### Calculated minimum direct gaps of crystals that contain silicon

For 8 crystals that contain silicon, we calculated the minimum direct gaps using LDA as implemented in VASP, and the results are collected here. Structural relaxation was done separately, with PBEsol. Unlike the other columns, the mean atomic mass follows from the composition.

<table>
<tr><th>crystal</th><th>structure</th><th>mean atomic mass (u)</th><th>minimum direct gap (eV)</th></tr>
<tr><td>Si10Ge5Sn</td><td>P1</td><td>47.7</td><td>0.4</td></tr>
<tr><td>SiGe</td><td>Pmma</td><td>50.4</td><td>0.5</td></tr>
<tr><td>HfSiGe2O8</td><td>Pm</td><td>40.0</td><td>1.8</td></tr>
<tr><td>HfSi2Ge3N8</td><td>Pm</td><td>40.3</td><td>2.4</td></tr>
<tr><td>SiGeO4</td><td>Cmmm</td><td>27.5</td><td>3.1</td></tr>
<tr><td>Si2SnO6</td><td>C2</td><td>30.1</td><td>3.4</td></tr>
<tr><td>ZrSiO4</td><td>P4/nbm</td><td>30.6</td><td>3.5</td></tr>
<tr><td>Si3CO8</td><td>C2</td><td>18.7</td><td>5.7</td></tr>
</table>

As a general tendency, the mean atomic mass is lower in crystals whose minimum direct gap is larger. Compare ZrSiO4 and SiGeO4: the minimum direct gap is larger for ZrSiO4 (3.5 eV against 3.1 eV), while the mean atomic mass of ZrSiO4 is higher (30.6 u against 27.5 u).